Effective hole mass, mean nearest-neighbour distance and band gap for a set of crystals that contain magnesium

PBEsol calculations in VASP gave the effective hole mass, mean nearest-neighbour distance and band gap listed here for 11 crystals that contain magnesium.

```
crystal,structure,hole mass (mₑ),mean nearest-neighbour distance (Å),band gap (eV)
BaYbMg4Bi4,C2/m,0.1,3.00,0.345
MgPbTeSe,R3m,0.3,2.91,0.428
Ca2Mg4Bi3As,P3m1,0.1,2.89,0.467
MgZn2Cd3Te6,P3m1,0.2,2.73,0.827
Mg3ZnTeSe2S,Amm2,0.4,2.52,0.784
MgZnAl4Se8,F-43m,0.5,2.51,1.595
MgBe3Te4,P-43m,0.3,2.50,1.977
MgZn3CdSe5,R3m,0.3,2.47,0.915
MgZr2PbS6,Pmm2,0.9,2.44,1.375
CaMgTi2O6,I-42m,0.9,2.01,2.313
MgNb2O6,P2/c,3.1,1.88,0.577
```

- Of all entries, CaMgTi2O6 has the largest band gap, at 2.313 eV, while BaYbMg4Bi4 has the smallest, at 0.345 eV.
- The mean nearest-neighbour distance mostly falls as the band gap rises: a larger band gap tends to come with a smaller mean nearest-neighbour distance.
- Compare MgZnAl4Se8 and MgNb2O6: the band gap is 1.595 eV against 0.577 eV, so larger for MgZnAl4Se8, but the mean nearest-neighbour distance of MgZnAl4Se8, 2.51 Å, is larger than the 1.88 Å of MgNb2O6.